The table lists the degree of spin polarisation near the Fermi level and density of states near the Fermi level of 15 crystals that contain nickel, calculated with LDA in CP2K. The crystal structures were relaxed beforehand with a different method, PBE. Mean atomic mass is derived from the formula, not from the calculations.

| crystal | degree of spin polarisation (%) | DOS within 0.2 eV of the Fermi level (states/eV per atom) | mean atomic mass (u) |
|---|---|---|---|
| Mn2ZnAl4Ni (Pmmm) | 3 | 0.447 | 43 |
| Mn3Ni3SbP2 (P-6) | 22 | 0.821 | 58 |
| MgMn2Al4Ni (Pmmm) | 13 | 0.496 | 38 |
| Mn2Al4GaNi (Pmmm) | 13 | 0.462 | 43 |
| Fe2NiCu (P4/mmm) | 61 | 0.768 | 58 |
| Fe5Ni2 (C2/m) | 63 | 0.925 | 57 |
| Mn3Ni3BiP2 (P-6) | 15 | 0.762 | 68 |
| Mn2Al4NiAg (Pmmm) | 8 | 0.482 | 48 |
| Mn3Ni3GeP2 (P-6) | 55 | 0.632 | 53 |
| FeNiB (Fmmm) | 24 | 0.776 | 42 |
| Mn3Ni3AsP2 (P-6) | 29 | 0.758 | 53 |
| Mn2Al4NiHg (Pmmm) | 1 | 0.506 | 60 |
| CoNiB2 (P4/mmm) | 12 | 0.514 | 35 |
| Al2CoNi (P4/mmm) | 12 | 0.522 | 43 |
| ScNi5 (P6/mmm) | 32 | 1.005 | 56 |

- Fe5Ni2 has the highest degree of spin polarisation near the Fermi level in the table, 63 %, and Mn2Al4NiHg the lowest, 1 %.
- The density of states near the Fermi level and the degree of spin polarisation near the Fermi level tend to rise together. Where the density of states near the Fermi level is higher, the degree of spin polarisation near the Fermi level is mostly higher.
- The tendency does not hold for Mn3Ni3SbP2 and Mn3Ni3GeP2. Although Mn3Ni3SbP2 has the higher density of states near the Fermi level, 0.821 states/eV per atom against 0.632 states/eV per atom, its degree of spin polarisation near the Fermi level of 22 % is lower than the 55 % of Mn3Ni3GeP2.